# Calculated distance to the site's neighbours, density of states near the Fermi level and change in volume per atom of point defects in crystals that contain nitrogen

This data set lists the distance to the site's neighbours, density of states near the Fermi level and change in volume per atom of 18 point defects in crystals that contain nitrogen. All values were calculated with PBE in VASP.

```
crystal    crystal structure                                        defect  mean distance to neighbours (Å)  DOS within 0.4 eV of the Fermi level (states/eV per atom)  change in volume (%)
Ti3CN2                 P-3m1                                      8.33% Mo                           2.1736                                                       0.36                   0.4
Ta4CN2                I4/mmm                                         25% O                           2.2805                                                       0.40                   0.6
Ga2AsN                  P3m1                                         25% C                           2.0539                                                       0.13                  -1.1
Zr2Hf5N7                R-3m                                        20% Pb                           3.1192                                                       0.21                  13.9
ZrHfTi2N4               Cmmm                    Pb-doped, cell of 32 atoms                           2.3488                                                       0.41                   3.1
TiNb2MoN4              P-6m2                    Sb-doped, cell of 32 atoms                           2.3012                                                       0.51                   2.4
NbN                  WC type                                      5.56% Ta                           2.2249                                                       0.12                   0.0
HfTi2CN2              I4/mmm                     V-doped, cell of 30 atoms                           2.1928                                                       0.37                  -0.3
TaNb2CN2                Immm                                        25% Hf                           2.2323                                                       0.38                   1.6
ZrN                   I4/mmm  25% C, −3% biaxial strain in the (001) plane                           2.2520                                                       0.27                   1.2
Zr2HfTiN4             P4/mmm                                       12.5% W                           2.2289                                                       0.39                  -1.3
Cu4SnN4                P-43m                                       6.25% C                           2.0513                                                       0.72                   0.1
ZrHfCN                   R3m                                         25% W                           2.2750                                                       0.28                  -2.5
Ta2NbN3                P-62c                                         25% V                           2.1310                                                       0.17                  -2.9
ZrTiN2                  C2/m                                        25% Nb                           2.2255                                                       0.40                  -1.8
MgHf2IN3              P4/mmm                    Bi-doped, cell of 28 atoms                           2.3888                                                       0.25                   2.1
ZrHf3N4                Pm-3m                                       12.5% C                           2.2604                                                       0.30                   1.0
MoN                 P6_3/mmc                    Bi-doped, cell of 32 atoms                           2.4368                                                       0.43                   3.8
```

Crystals with a larger change in volume per atom generally also have a larger distance to the site's neighbours, although the pattern is not without exceptions. One counter-example is Ti3CN2 with 8.33% Mo, whose change in volume per atom of 0.4 % is larger than the -2.5 % of ZrHfCN with 25% W. Even so, its distance to the site's neighbours is smaller, at 2.1736 Å compared with 2.2750 Å. Zr2Hf5N7 with 20% Pb has the largest distance to the site's neighbours of all entries, at 3.1192 Å. At the other end is Cu4SnN4 with 6.25% C, with 2.0513 Å.